# Calculated shear modulus, minimum optical phonon frequency and volume per atom for crystals that contain magnesium

This table holds shear modulus, minimum optical phonon frequency and volume per atom of 10 crystals that contain magnesium, each computed with MACE-MPA-0+D3(BJ) using MACE.

```
crystal,structure,shear modulus (GPa),min. optical phonon at Γ (cm⁻¹),volume per atom (Å³)
MgGeN2,P3m1,67,146.24,12.2
Mg4HfSiO8,F-43m,72,145.11,10.6
Y2MgZrO6,P2_1/c,85,93.71,12.3
MgGaInO4,Imma,68,87.72,11.7
MgZnCdO3,Cm,31,81.50,13.3
MgZnBr4,P2/m,13,65.39,25.4
MgSn5O6,Pmm2,19,48.61,17.9
Mg3Zn2CdO6,P3m1,37,41.34,12.6
Mg3Zn2Se5,I4/mmm,45,39.75,19.3
Mg2Pb3SeS4,R3m,29,37.14,22.9
```

The volume per atom tends to fall as the shear modulus rises, with some exceptions. Y2MgZrO6 and MgGaInO4 run against this: Y2MgZrO6 has the higher shear modulus (85 GPa against 68 GPa), yet its volume per atom is larger, 12.3 Å³ against 11.7 Å³. MgZnBr4 has the largest volume per atom (25.4 Å³), Mg4HfSiO8 the smallest (10.6 Å³). Of the entries, 6 contain oxygen. Their volume per atom averages 13.1 Å³, that of the others 19.9 Å³.